### Films that contain arsenic, calculated electron affinity and mean nearest-neighbour distance

This table covers 17 films that contain arsenic. Listed are electron affinity and mean nearest-neighbour distance, calculated at the PBEsol level with GPAW 26.7.0.

| crystal | crystal structure | film | electron affinity (eV) | mean nearest-neighbour distance (Å) |
|---|---|---|---|---|
| Ga5SbAs4(100) | Imm2 | 8.1 Å | 4.004 | 2.469 |
| NaZnAs(100) | P4/nmm | 6.2 Å | 3.576 | 2.639 |
| Al4GaAs5(100) | I-4 | 18.0 Å | 4.352 | 2.472 |
| BaSrZnAs2(11-20) | P3m1 | 8.7 Å | 2.859 | 2.743 |
| B6As(0001) | R-3m | 7.9 Å | 4.275 | 1.745 |
| Al2In3As2P3(010) | Cm | 8.2 Å | 4.078 | 2.425 |
| GaIn2As3(100) | Imm2 | 4.2 Å | 3.624 | 2.482 |
| AlAs(110) | zinc blende | 10.1 Å | 4.664 | 2.445 |
| Ga2InSbAs2(11-20) | P3m1 | 4.2 Å | 3.753 | 2.485 |
| NaBeAs(11-20) | P6_3/mmc | 5.7 Å | 3.272 | 2.359 |
| CdGeAs2(110) | I-42d | 4.2 Å | 4.387 | 2.420 |
| Al2GaAs3(010) | Imm2 | 12.1 Å | 4.243 | 2.449 |
| InAs(110) | zinc blende | 12.9 Å | 4.301 | 2.618 |
| AlGa2As3(100) | Imm2 | 10.1 Å | 4.395 | 2.448 |
| In3Sb2As(010) | Imm2 | 20.3 Å | 4.434 | 2.695 |
| In2AsP(11-20) | R3m | 10.6 Å | 4.149 | 2.551 |
| SrZnAsF(100) | – | 8 Å, As at the surface | 2.586 | 2.420 |

No clear link between mean nearest-neighbour distance and electron affinity appears in these data. Of all entries, AlAs(110) shows the largest electron affinity and SrZnAsF(100) the smallest: 4.664 eV against 2.586 eV.